We calculated the density and volume per atom of 15 crystals that contain oxygen with LDA, using SIESTA, and collected the results in the table below.

| crystal | density (g/cm³) | volume per atom (Å³) |
|---|---|---|
| LiTi2AlO6 (P4/mmm) | 3.54 | 10.59 |
| Mg3Ga2Cl2O5 (I4/mmm) | 3.96 | 12.68 |
| SiO2 (Pbcn) | 4.40 | 7.55 |
| Ge2OF5 (C2/m) | 4.84 | 10.99 |
| Nb2O5 (C2/c) | 5.41 | 11.65 |
| HfTi2VO8 (P2) | 5.46 | 11.48 |
| MgZn2CdO4 (R3m) | 5.54 | 12.42 |
| NbPO4 (Cmmm) | 5.59 | 9.30 |
| WMoO6 (P2_1/m) | 5.72 | 13.63 |
| AlInCdO4 (Imma) | 6.36 | 11.87 |
| CaZr2PbO6 (P4/mmm) | 6.40 | 13.63 |
| ZrHf2NbO8 (Amm2) | 8.81 | 10.51 |
| RuBiO3 (R3m) | 9.82 | 12.11 |
| Ir2RuWO8 (Cmm2) | 10.53 | 10.48 |
| WO2 (Pa-3) | 11.98 | 9.97 |

A close match in volume per atom between LiTi2AlO6 (10.59 Å³) and ZrHf2NbO8 (10.51 Å³) was not reflected in the density, which was 3.54 g/cm³ and 8.81 g/cm³, respectively. The volume per atom and the density did not follow each other in any evident way. In all comparisons, density was taken as the mean atomic mass divided by the volume per atom. Multiplying this ratio, in u per Å³, by 1.6605 gave values in g/cm³. It should be kept in mind that such calculations did not determine whether each of these crystals can be made, as some are purely hypothetical.